Crystals that contain silicon compared by density and mean nearest-neighbour distance

Calculated values of density and mean nearest-neighbour distance are tabulated for 13 crystals that contain silicon. The method is r2SCAN and the program VASP. The mean atomic mass needs no calculation beyond the formula itself.

```
crystal,structure,mean atomic mass (u),density (g/cm³),mean nearest-neighbour distance (Å)
Mg3Si2GeP6,P31m,32.3,2.5,2.2832
Si4GeSn,P3m1,50.6,3.7,2.3908
Si2GeSnC,Cm,51.9,4.7,2.0970
Si4Ge7Sn3,R3m,69.8,4.7,2.4511
Si3Ge5Sn2,C2,68.5,4.8,2.4496
Ti2Si3Ge,P2/c,42.1,4.8,2.5536
Si4GeSn2C5,P3m1,40.2,4.9,1.9805
ZrSi2SnO8,Pmmm,32.8,5.3,1.8812
RuSi,NiAs type,64.6,7.6,2.4225
Pd3PtSi4,P4mm,78.3,9.1,2.4389
Pd5Pt3Si8,Pm,83.9,9.3,2.4301
TaWSi4,P4/mmm,79.5,9.5,2.6250
Zr2VW3Si3,Amm2,96.6,10.1,2.5687
```

The extremes of density are Zr2VW3Si3 with 10.1 g/cm³ and Mg3Si2GeP6 with 2.5 g/cm³. The density and the mean atomic mass tend to rise together.

Compare ZrSi2SnO8 with Si4Ge7Sn3: the density is 5.3 g/cm³ and 4.7 g/cm³ respectively, so ZrSi2SnO8 has the higher density, yet its mean atomic mass is lower (32.8 u against 69.8 u). Si4Ge7Sn3 has heavier atoms than ZrSi2SnO8, yet it is less dense. The reason is the volume per atom, which is 24.4 Å³ for Si4Ge7Sn3 and only 10.3 Å³ for ZrSi2SnO8. For the 7 crystals that contain germanium, the mean density is 4.3 g/cm³. The remaining crystals give 8.5 g/cm³.

Whether each of these crystals can be made is not something such calculations reveal, and some are known only on paper.